### Table of elastic constants C44 for crystals that contain gold

This section reports elastic constants C44 of 14 crystals that contain gold, computed with PBEsol in the unnamed code. The column of mean atomic mass is included for reference and is determined by composition alone. It is not shown here that all of these crystals are obtainable. Several may exist only on paper.

| crystal | structure | mean atomic mass (u) | C44 (GPa) |
|---|---|---|---|
| TmInAu2 | Heusler | 169 | 31.6 |
| Ta8Au | I4/mmm | 183 | 89.2 |
| LiAgAuSn | F-43m | 108 | 46.9 |
| Mn6AlAuC2 | P4/mmm | 58 | 87.3 |
| Zn3Au | Cu3Au type | 98 | 24.8 |
| InAg2Au | P-6m2 | 132 | 32.6 |
| In2Au | CdI2 type | 142 | 21.5 |
| ScAlAu | P6_3mc | 90 | 52.5 |
| CdAu5 | F-43m | 183 | 37.1 |
| AlAu | R-3m | 112 | 53.9 |
| Ag3Au | Cu3Au type | 130 | 53.2 |
| Ag2AuPd | P-6m2 | 130 | 36.2 |
| Ga2AgAuO4 | P-6m2 | 64 | 21.0 |
| AgAu3O2 | R-3m | 122 | 5.7 |

The mean atomic mass and the elastic constant C44 show no consistent trend with respect to each other here. Averaged over the 3 crystals that contain aluminium, the elastic constant C44 is 64.6 GPa, against 36.3 GPa for the remaining crystals.